### Results for point defects in crystals that contain silicon: maximum gap near the Fermi level, change in volume per atom and distance to the site's neighbours

The table gives maximum gap near the Fermi level, change in volume per atom and distance to the site's neighbours for 8 point defects in crystals that contain silicon, calculated with PBE in VASP.

| crystal | crystal structure | defect | max. gap near the Fermi level (eV) | change in volume (%) | mean distance to neighbours (Å) |
|---|---|---|---|---|---|
| ZrSiC2 | P3m1 | Sc-doped, cell of 32 atoms | 0.872 | -0.497 | 2.17 |
| SiC | P6_3mc | 12.5% N | 0.882 | -0.895 | 1.90 |
| Si5SnC6 | P3m1 | 5.56% P | 0.882 | 3.256 | 2.22 |
| Hf3Si3N8 | R3 | 12.5% C | 1.034 | 2.205 | 1.90 |
| Si3Ge | R3m | As-doped, cell of 28 atoms | 0.529 | -0.351 | 2.44 |
| SiO2 | rutile | 25% N | 3.186 | 3.407 | 1.83 |
| Mg4SiSnO8 | F-43m | Cd-doped, cell of 28 atoms | 2.013 | 3.280 | 2.27 |
| ZnSiN2 | P3m1 | Sb-doped, +1.2% biaxial strain in the (0001) plane, cell of 36 atoms | 0.695 | 0.827 | 1.97 |

The smallest change in volume per atom is that of SiC with 12.5% N, -0.895 %. The largest is that of SiO2 with 25% N, 3.407 %. The change in volume per atom and the maximum gap near the Fermi level broadly rise together in this table. Not every pair follows the tendency. Sb-doped ZnSiN2 has a larger change in volume per atom than SiC with 12.5% N (0.827 % and -0.895 %), but its maximum gap near the Fermi level is smaller (0.695 eV and 0.882 eV).